Data brief on crystals that contain hafnium: band gaps

I ran DD-PBE0 calculations in the unnamed code on 9 crystals that contain hafnium, and the table below collects their band gaps. The geometries come from an earlier relaxation with r2SCAN. The column for mean atomic mass is derived from each formula, not computed.

| crystal | band gap (eV) | mean atomic mass (u) |
|---|---|---|
| HfSiO4 (I4_1/amd) | 8.231 | 45.10 |
| Hf2SiGeO8 (I-4m2) | 7.728 | 48.81 |
| HfGeO4 (I4_1/amd) | 7.015 | 52.52 |
| HfSi3O8 (Immm) | 6.521 | 32.56 |
| HfO2 (rutile) | 6.193 | 70.16 |
| HfSiO4 (I4_1md) | 5.864 | 45.10 |
| Hf3SiO8 (Immm) | 4.997 | 57.63 |
| HfRhSb (half-Heusler) | 1.406 | 134.39 |
| HfRhBi (half-Heusler) | 0.454 | 163.46 |

On the whole, a larger band gap mostly comes with a lower mean atomic mass here. Compare HfGeO4 with HfSiO4 (I4_1md): HfGeO4 has the larger band gap (7.015 eV versus 5.864 eV), but a mean atomic mass (52.52 u) that is higher than that of HfSiO4 (I4_1md) (45.10 u).